**Lattice parameter b and lattice parameter a of crystals of space group F222**

VASP was used to calculate lattice parameter b and lattice parameter a at the PBE+U level for 15 crystals of space group F222, and the table reports the values obtained.

```
crystal,b (Å),a (Å)
Cs3Ni2O4,12.160,6.379
Li4V3Zn3O12,10.108,5.496
MgMn4CoO8,8.237,8.171
Li4Mn3Cr3O12,8.891,5.671
Li4Cr3Ni3O12,8.825,5.637
Mn5CdO8,8.387,8.304
Li4Sc3Mn3O12,9.493,5.735
Mn3Cr3Ag4O12,9.703,6.068
V3Mn3Tl4O12,9.847,6.510
Li4Mn3In3O12,9.954,5.810
Na4Cr3Fe3O12,9.063,5.981
RbK2Co2O4,11.437,5.960
Li4V3Co3O12,8.886,5.621
Li4V3Mn3O12,8.909,5.833
Na4Mn3Cr3O12,8.980,5.963
```

Lattice parameter a and lattice parameter b do not follow each other in any evident way here.